## Change in volume per atom and distance to the site's neighbours across point defects in crystals that contain indium

Using VASP 6.6.1 with PBEsol, we calculated the change in volume per atom and distance to the site's neighbours of 13 point defects in crystals that contain indium. The table summarises these values.

```
crystal	crystal structure	defect	change in volume (%)	mean distance to neighbours (Å)
LaIn5Ir	P4/mmm	Ag-doped, cell of 28 atoms	1.3	2.8380
Sc3GaIn2N6	P3m1	Ge-doped, cell of 36 atoms	-1.4	2.0832
GaInAsN	Pmm2	25% Si, −2% biaxial strain in the (100) plane	-2.9	2.4175
In6Sb5P	Pm	Si-doped, cell of 24 atoms	-2.2	2.6055
InPt5P	P4/mmm	Cd-doped, cell of 28 atoms	-0.1	2.8432
InAs	wurtzite	25% Si	-5.4	2.4870
AlGa4InP6	P3m1	Fe-doped, cell of 36 atoms	-0.8	2.2619
LiInSi2O6	C2/c	Sb-doped, cell of 40 atoms	2.3	1.9727
GaIn2P3	P3m1	16.7% Ge	1.7	2.6492
Al2InN3	P3m1	Hg-doped, cell of 36 atoms	2.8	2.2689
In2AsP	P-4m2	12.5% Pb	2.9	2.7148
InSb	zinc blende	Te-doped, cell of 32 atoms	1.1	2.9349
YScInN3	P-3m1	C-doped, cell of 36 atoms	0.6	2.3054
```

If we compare the change in volume per atom with the distance to the site's neighbours, no consistent pattern appears for these crystals. For the 3 crystals that contain arsenic, the mean change in volume per atom comes to −1.8 %. The remaining crystals average 0.5 %. For the change in volume per atom, the two extremes are In2AsP with 12.5% Pb, at 2.9 %, and InAs with 25% Si, at −5.4 %.